### Band gap, volume per atom and density computed for crystals of space group C2

Listed below are the band gap, volume per atom and density of 14 crystals of space group C2, as calculated using LDA and the CP2K code.

\begin{tabular}{lrrr}
\hline
crystal & band gap (eV) & volume per atom (Å³) & density (g/cm³) \\
\hline
Al3Hg5 & 0.00 & 20.821 & 10.8 \\
Sn4Pb6Te6SeS3 & 0.00 & 28.740 & 7.7 \\
Ga2In4Sb3As3 & 0.00 & 28.541 & 5.8 \\
Ga2Ag2Se3S & 0.34 & 22.792 & 5.7 \\
YAl2Ga2InN6 & 1.57 & 12.367 & 5.4 \\
AlGa2In3Sb4P2 & 0.00 & 27.719 & 5.3 \\
Sc3Al2InN6 & 1.20 & 10.232 & 5.2 \\
Si3Ge2SnN8 & 2.81 & 10.686 & 5.1 \\
AlGa2SbAs2 & 0.56 & 24.040 & 5.0 \\
V2ZnCdO7 & 2.27 & 12.521 & 4.7 \\
Sc3InB2N6 & 0.66 & 12.045 & 4.1 \\
CaMg5N4 & 1.14 & 12.762 & 2.8 \\
CO2 & 7.67 & 8.968 & 2.7 \\
SiO2 & 7.27 & 16.523 & 2.0 \\
\hline
\end{tabular}

- The density is highest for Al3Hg5 (10.8 g/cm³) and lowest for SiO2 (2.0 g/cm³).
- Crystals with a higher density tend to have a smaller band gap.
- Not all crystals follow this pattern. The density is higher for YAl2Ga2InN6 (5.4 g/cm³) than for AlGa2SbAs2 (5.0 g/cm³), whereas the band gap of YAl2Ga2InN6 (1.57 eV) is larger than that of AlGa2SbAs2 (0.56 eV).
- Another departure concerns Si3Ge2SnN8, whose density of 5.1 g/cm³ exceeds the 2.8 g/cm³ of CaMg5N4, while its band gap of 2.81 eV is larger than the 1.14 eV obtained for CaMg5N4.
- The 3 crystals that contain oxygen have a mean density of 3.1 g/cm³, compared with 5.7 g/cm³ for the remainder.

As is typical of LDA, the calculated volumes are slightly too small, which makes the densities slightly too high.